Minimum direct gap, ionisation energy and electron affinity for a set of films that contain indium

Listed below are 13 films that contain indium. For each, the minimum direct gap, ionisation energy and electron affinity were obtained by calculation with MS2 in VASP. The structures used here are those obtained earlier by relaxation with PBEsol.

```
crystal,crystal structure,film,minimum direct gap (eV),ionisation energy (eV),electron affinity (eV)
ScInCu2O4(010),C2/m,8.1 Å,0.76,4.213,3.452
Al2In3As4N(010),R3m,8.1 Å,0.92,5.279,4.359
InCuSe2(110),I-42d,4.1 Å,1.47,5.351,3.878
InAlSb2(11-20),R3m,4.5 Å,1.58,5.147,3.708
Sc3AlInN5(110),I4mm,8.9 Å,1.03,3.880,2.849
Al3In2As5(100),Imm2,6.2 Å,0.77,5.375,4.852
Al2GaIn3As3P3(010),Cm,18.4 Å,1.66,5.397,4.106
GaInSb2(11-20),R3m,8.9 Å,1.03,4.683,3.954
AlGaInP3(11-20),P3m1,5.9 Å,0.85,5.678,4.926
InTe(101),I4/mcm,8.1 Å,0.58,4.262,4.014
In3SbAsP(11-20),P3m1,4.3 Å,1.80,5.182,3.617
In2SeS(100),Pmn2_1,8.1 Å,1.44,5.552,4.372
AlIn4AsP4(11-20),R3m,6.2 Å,0.83,5.429,4.706
```

Of all crystals listed, AlGaInP3(11-20) has the largest electron affinity (4.926 eV) and Sc3AlInN5(110) the smallest (2.849 eV). A larger electron affinity goes, as a rule, with a higher ionisation energy. Of InTe(101) and In3SbAsP(11-20), it is InTe(101) that has the larger electron affinity (4.014 eV, against 3.617 eV for In3SbAsP(11-20)). Its ionisation energy, however, is lower: 4.262 eV against 5.182 eV.